# Densities of states near the Fermi level of crystals of space group Pmm2

VASP calculations with r2SCAN+rVV10 gave the densities of states near the Fermi level of the 15 crystals of space group Pmm2 set out in the table. The geometries used here come from an earlier relaxation with r2SCAN. No calculation was needed for the mean atomic mass, which is fixed by the formula.

| crystal | mean atomic mass (u) | DOS within 0.2 eV of the Fermi level (states/eV per atom) |
|---|---|---|
| Al2Ni3Cu3 | 53 | 0.47 |
| AlBSbAs | 59 | 0.04 |
| GaCu6Sb | 72 | 0.26 |
| NiIrSiGe | 88 | 0.28 |
| ZrTiMo2Si4 | 55 | 0.57 |
| TiTaCo5Ru | 78 | 0.96 |
| TaWMo2P4 | 85 | 0.41 |
| Ta2WMoP4 | 96 | 0.37 |
| ZrWMo2Si4 | 72 | 0.45 |
| Ta2WMoC4 | 86 | 0.49 |
| TaWMo2N4 | 77 | 0.45 |
| TiWGe2 | 94 | 0.39 |
| Zr2TiTaSi4 | 65 | 0.41 |
| HfTi2MoSi4 | 60 | 0.57 |
| K2In2TeSO2 | 62 | 0.17 |

Density of states near the Fermi level runs from 0.04 states/eV per atom for AlBSbAs up to 0.96 states/eV per atom for TiTaCo5Ru. In this table there is no clear relation between mean atomic mass and density of states near the Fermi level. Splitting the table, the 5 crystals that contain titanium average 0.58 states/eV per atom in density of states near the Fermi level, and the rest average 0.34 states/eV per atom.